For 13 crystals that contain arsenic, the formation energy and volume per atom were calculated with PBE using GPAW, and the results are collected below. Unlike the calculated columns, the mean atomic mass comes from the formula.

| crystal | mean atomic mass (u) | formation energy (eV/atom) | volume per atom (Å³) |
|---|---|---|---|
| Ga4As3P (Amm2) | 67 | -0.3557 | 23.3 |
| Al3AsP2 (Cc) | 36 | -0.5830 | 21.8 |
| Al2BAsP2 (Imm2) | 34 | -0.3573 | 18.4 |
| Ga4As3P (Pmm2) | 67 | -0.3567 | 23.3 |
| AlIn2AsP2 (Imm2) | 66 | -0.3567 | 25.3 |
| Cs5Sr2As3 (I4/mmm) | 106 | -0.5325 | 43.4 |
| AlIn2As2P (P3m1) | 73 | -0.3154 | 26.4 |
| GaInBiAs (P3m1) | 117 | -0.0287 | 31.5 |
| Ga2In2BiAs3 (P3m1) | 100 | -0.1382 | 28.9 |
| Mg2MoAs2F (P-6m2) | 52 | -0.8771 | 19.0 |
| Cu4SnAs10 (R3m) | 75 | 0.0387 | 23.1 |
| In8As7P (R3) | 92 | -0.1361 | 26.4 |
| Ca2In2SbAs (P4mm) | 84 | -0.5316 | 29.8 |

Across the table, a higher mean atomic mass and a larger volume per atom generally occur together. Compared with AlIn2AsP2, Cu4SnAs10 has a higher mean atomic mass (75 u versus 66 u) and yet a smaller volume per atom (23.1 Å³ versus 25.3 Å³). The mean volume per atom is 23.6 Å³ among the 7 crystals that contain phosphorus and 29.3 Å³ among the rest.